For 8 crystals that contain tin, the table reports density, volume per atom and minimum direct gap as obtained from calculations with WC. These calculations were carried out in SIESTA 5.4.2.

| crystal | structure | density (g/cm³) | volume per atom (Å³) | minimum direct gap (eV) |
|---|---|---|---|---|
| Si3Sn | Pmn2_1 | 3.573 | 23.6 | 0.2 |
| GeSn3O8 | Immm | 6.490 | 11.9 | 0.3 |
| SnC | P6_3mc | 6.634 | 16.4 | 0.9 |
| ZrTiSn2O6 | P4/mmm | 5.986 | 13.1 | 1.2 |
| KLaSn2O6 | P4/mmm | 6.176 | 13.8 | 1.4 |
| Mg2SnO4 | spinel | 4.752 | 11.5 | 1.8 |
| Zr2GeSnO8 | Cmm2 | 5.802 | 12.0 | 2.2 |
| Hf2SiSnO8 | Pm | 7.765 | 11.3 | 2.5 |

Of the crystals listed, Si3Sn has the largest volume per atom, at 23.6 Å³. The smallest volume per atom belongs to Hf2SiSnO8, at 11.3 Å³. Crystals with a larger minimum direct gap tend to have a smaller volume per atom. A counterexample is found in KLaSn2O6 and GeSn3O8. With 1.4 eV against 0.3 eV, KLaSn2O6 has the larger minimum direct gap. With 13.8 Å³ against 11.9 Å³, its volume per atom is still larger than that of GeSn3O8.